Band gap, mean nearest-neighbour distance, surface energy and electron affinity: calculated values for films that contain sulfur

Below are the band gap, mean nearest-neighbour distance, surface energy and electron affinity of 10 films that contain sulfur. Each value was computed with PBE in Quantum ESPRESSO 7.5.

```
crystal,crystal structure,film,band gap (eV),mean nearest-neighbour distance (Å),surface energy (J/m²),electron affinity (eV)
PbS(001),rock salt,15.0 Å,0.871,2.864,0.20,3.54
Cd5Te4S(11-20),R3m,4.6 Å,1.946,2.701,0.15,3.56
CdS(11-20),NiAs type,3.8 Å,1.912,2.644,0.11,4.41
In2S3(0001),R-3c,8.9 Å,1.793,2.606,0.04,5.06
CdPbSeS(11-20),R3m,4.1 Å,1.939,2.594,0.14,3.22
Ge2TeS(010),Cm,8.1 Å,0.960,2.518,0.20,3.99
Zn2Cd3Se3S2(010),Cm,4.2 Å,2.137,2.391,0.23,3.73
Zn2CdHgS4(11-20),P3m1,4.0 Å,2.150,2.346,0.19,3.87
Zn4CdS5(100),I-4m2,7.8 Å,2.042,2.325,0.39,3.91
PbSO3(010),P2_1/m,8.1 Å,2.663,1.746,0.34,3.40
```

PbSO3(010) has the largest band gap in the table (2.663 eV). The smallest band gap is found for PbS(001) (0.871 eV). As a rule, a larger mean nearest-neighbour distance goes with a smaller band gap, though not in every case. The tendency does not hold for Cd5Te4S(11-20) and Ge2TeS(010). The mean nearest-neighbour distance of Cd5Te4S(11-20), 2.701 Å, is larger than that of Ge2TeS(010), 2.518 Å, but its band gap, 1.946 eV, is larger than the 0.960 eV of Ge2TeS(010).